Calculations with PBEsol in VASP 6.6.1 provide the work function and maximum atomic spin moment of the 10 films with (111) faces gathered in the table below. All structures had first been relaxed with PBE, and the present calculations were carried out on these relaxed structures.

| crystal | crystal structure | film | work function (eV) | max. spin moment of an atom (μB) |
|---|---|---|---|---|
| Co(111) | fcc | 6.1 Å | 5.08 | 1.70 |
| Ag2Ru(111) | antifluorite | 14.4 Å | 4.95 | 1.77 |
| Fe3Pt(111) | Cu3Au type | 8.6 Å | 4.92 | 2.85 |
| Fe3Pd(111) | Cu3Au type | 4.3 Å | 4.74 | 2.85 |
| Nb2Co3Ir3(111) | – | 9 Å, Co at the surface | 4.59 | 1.27 |
| Zr2Ir3Ru3(111) | – | 9 Å, Ru at the surface | 4.54 | 0.00 |
| Ta9Fe2(111) | – | 10 Å, Fe at the surface | 4.30 | 1.63 |
| Fe(111) | bcc | 4.1 Å | 3.95 | 2.88 |
| TiBe3B2(111) | – | 11 Å, Ti at the surface | 3.89 | 0.51 |
| MnBe3B2(111) | – | 11 Å, Mn at the surface | 3.89 | 2.89 |

No clear connection between the work function and the maximum atomic spin moment can be made out in this table. Among the 4 crystals that contain iron, the maximum atomic spin moment is 2.55 μB on average, while the remaining crystals give a mean of 1.36 μB. Among these crystals the maximum atomic spin moment is largest for MnBe3B2(111), at 2.89 μB, and smallest for Zr2Ir3Ru3(111), at 0.00 μB.